### Computed mean nearest-neighbour distance, density and formation energy of crystals of 5 elements

For each of 12 crystals of 5 elements, the table gives the mean nearest-neighbour distance, density and formation energy as calculated with PBEsol+D3(BJ) in GPAW.

```
crystal        structure  mean nearest-neighbour distance (Å)  density (g/cm³)  formation energy (eV/atom)
In2CdSnAs2P2        Fmm2                                2.536              5.4                      -0.091
AlGaIn2As3P           Cm                                2.444              5.0                      -0.224
AlGaIn2As2P2        Cmm2                                2.429              4.8                      -0.240
Al2GaIn3As3P3         Cm                                2.448              4.6                      -0.226
AlGaIn2AsP3           Cm                                2.414              4.5                      -0.260
AlGa2B3As3N3       P-62m                                1.882              4.3                       0.096
Al2GaB3As3N3       P-62m                                1.879              3.9                      -0.026
K2Ga2TeSO2          Pmm2                                2.225              3.8                      -1.149
AlGa2B3P3N3        P-62m                                1.832              3.3                      -0.136
CsRbNa2Be2F8          P3                                1.843              3.1                      -3.014
Al2GaB3P3N3        P-62m                                1.827              2.9                      -0.277
CsKNaAlH6          F-43m                                2.046              2.8                      -0.330
```

- The mean nearest-neighbour distance is largest for In2CdSnAs2P2 (2.536 Å) and smallest for Al2GaB3P3N3 (1.827 Å).
- Where the mean nearest-neighbour distance is larger, the density is mostly higher too.
- CsKNaAlH6 does not follow this: its mean nearest-neighbour distance is larger than that of AlGa2B3P3N3 (2.046 Å against 1.832 Å), yet its density is lower (2.8 g/cm³ against 3.3 g/cm³).
- K2Ga2TeSO2 and AlGa2B3As3N3 likewise do not follow the tendency. With 2.225 Å against 1.882 Å, K2Ga2TeSO2 has the larger mean nearest-neighbour distance, while its density, 3.8 g/cm³, is lower than the 4.3 g/cm³ of AlGa2B3As3N3.